**Results for crystals of space group C2/m: mean nearest-neighbour distance, formation energy and density**

We calculated the mean nearest-neighbour distance, formation energy and density of 15 crystals of space group C2/m with PBEsol in VASP 6.6.1. The table reports the results. Unlike the other columns, the mean atomic mass requires no calculation beyond the formula.

```
crystal     mean nearest-neighbour distance (Å)  formation energy (eV/atom)  mean atomic mass (u)  density (g/cm³)
ZrHf2CN2                                   2.25                      -1.702                    81           11.449
FeRu                                       2.49                       0.056                    78           11.154
Hf4SnO10                                   2.17                      -3.194                    66           10.330
MnFeCo2Ni4                                 2.46                      -0.031                    58            9.061
W3MoSi8                                    2.59                      -0.488                    73            9.035
Fe2Ni3                                     2.45                      -0.028                    58            8.917
ZrMoN2                                     2.17                      -1.103                    54            8.120
ZrHfCo4Si4                                 2.34                      -0.866                    62            7.858
Ti4ZnAu                                    2.75                      -0.278                    76            7.811
Co2NiSn2S2                                 2.29                      -0.443                    68            7.470
Pt2WSnS8                                   2.41                      -0.372                    79            6.175
Ca2LuRuO6                                  2.04                      -2.542                    45            6.019
Ti6CN5                                     2.09                      -1.803                    31            5.435
YSc5N6                                     2.22                      -2.024                    33            4.693
Sc3Al2N5                                   2.11                      -1.718                    26            4.253
```

Of all crystals in the table, Ti4ZnAu has the largest mean nearest-neighbour distance, at 2.75 Å. The smallest mean nearest-neighbour distance belongs to Ca2LuRuO6, at 2.04 Å. On the whole, the crystals with the larger mean nearest-neighbour distance are also those with the higher formation energy. Compare W3MoSi8 with Fe2Ni3. The mean nearest-neighbour distance is 2.59 Å for W3MoSi8 and 2.45 Å for Fe2Ni3. The formation energy, however, is -0.488 eV/atom for W3MoSi8 and -0.028 eV/atom for Fe2Ni3, so it is lower for W3MoSi8. The comparison of Hf4SnO10 and Ti6CN5 likewise runs against the tendency. Hf4SnO10 has a mean nearest-neighbour distance of 2.17 Å, which is larger than the 2.09 Å of Ti6CN5. Its formation energy of -3.194 eV/atom is nevertheless lower than the -1.803 eV/atom of Ti6CN5.